Properties of crystals that contain arsenic: density, volume per atom and band gap

In the following table, 8 crystals that contain arsenic are compared by their density, volume per atom and band gap, as calculated with r2SCAN in VASP. No calculation is involved in the mean atomic mass, which is obtained from the formula of each crystal.

| crystal | structure | density (g/cm³) | mean atomic mass (u) | volume per atom (Å³) | band gap (eV) |
|---|---|---|---|---|---|
| Al4GaSb3As2 | Cm | 4.316 | 69.28 | 26.7 | 0.82 |
| AlB2As3 | I-4m2 | 4.571 | 45.56 | 16.6 | 0.90 |
| B3AsN2 | I-4m2 | 4.572 | 22.56 | 8.2 | 1.17 |
| AlB2As3 | Imm2 | 4.582 | 45.56 | 16.5 | 0.82 |
| AlGa3In2As6 | P3m1 | 5.136 | 76.28 | 24.7 | 0.26 |
| As2O3 | P4_2/mcm | 5.255 | 39.57 | 12.5 | 0.00 |
| In4Sb3As | Cmmm | 7.164 | 112.44 | 26.1 | 0.00 |
| MoAs | WC type | 8.773 | 85.44 | 16.2 | 0.00 |

Separating the 3 crystals that contain boron from the rest gives mean band gap values of 0.96 eV and 0.22 eV respectively. There is a general tendency for the density to be lower when the band gap is larger. The tendency does not hold for B3AsN2 and Al4GaSb3As2: B3AsN2 has the larger band gap of the two, 1.17 eV against 0.82 eV, but its density, 4.572 g/cm³, is higher than that of Al4GaSb3As2, 4.316 g/cm³.